# Worked example: mean nearest-neighbour distance and formation energy of crystals of space group Cm that contain sulfur

For this exercise we calculated the mean nearest-neighbour distance and formation energy of 12 crystals of space group Cm that contain sulfur with r2SCAN, using VASP, and collected the results in the table. The column with the mean atomic mass comes straight from the formula, not from the calculations.

```
crystal	mean nearest-neighbour distance (Å)	mean atomic mass (u)	formation energy (eV/atom)
Sn7Te3Se3S	2.85	105.9	-0.325
Zn3Hg5Se4S4	2.49	102.7	-0.433
In2Ge2Te4S	2.69	101.9	-0.194
Ge3Sb2Te3S3	2.56	85.5	-0.081
ZnCdHgS3	2.41	79.1	-0.646
Cd6SeS5	2.56	76.1	-0.787
Zn4TeSe2S	2.42	72.4	-0.784
ZnCd5SeS5	2.49	72.2	-0.805
Zn6Se5S	2.41	68.3	-0.864
Mg4TeSe2S	2.54	51.9	-1.392
MgSnS3	2.50	47.8	-0.830
Mg2SeS	2.48	39.9	-1.562
```

In most cases, the crystal with the higher formation energy also has the higher mean atomic mass. Compare Ge3Sb2Te3S3 with Sn7Te3Se3S. Although Ge3Sb2Te3S3 has the higher formation energy of the two (-0.081 eV/atom against -0.325 eV/atom), its mean atomic mass of 85.5 u is lower than the 105.9 u of Sn7Te3Se3S. Among the crystals that contain magnesium, 3 in number, the formation energy averages -1.261 eV/atom. The other crystals average -0.547 eV/atom.